# Current results on minimum direct gaps for crystals of space group P4/mmm

In this round I calculated minimum direct gaps for 10 crystals of space group P4/mmm using FLEUR MaX-R8.1 with PBEsol, and I list the values here. The crystal structures used here had already been relaxed with PBE before I ran these calculations. Mean atomic masses follow from the formulas alone. They are not output of the calculations.

\begin{tabular}{lrr}
\hline
crystal & minimum direct gap (eV) & mean atomic mass (u) \\
\hline
LaYGa2O6 & 3.1 & 46 \\
InAlN2 & 2.1 & 42 \\
SnPb3Te4 & 0.4 & 156 \\
LuY2ClO4 & 2.0 & 57 \\
CaZr2PbO6 & 2.8 & 53 \\
Sr2ZrSnO6 & 2.7 & 48 \\
RbTlSn2I6 & 0.4 & 129 \\
BaCaZr2O6 & 3.5 & 46 \\
SrMgF4 & 5.7 & 31 \\
Mg3ZnO4 & 3.2 & 25 \\
\hline
\end{tabular}

As far as I can see, the mean atomic mass tends to run against the minimum direct gap: where the minimum direct gap is larger, the mean atomic mass is usually lower. I note an exception in CaZr2PbO6 compared with InAlN2: its minimum direct gap is larger (2.8 eV versus 2.1 eV), while its mean atomic mass is higher (53 u versus 42 u). The 3 crystals that contain tin have a mean minimum direct gap of 1.2 eV, while the others average 3.2 eV.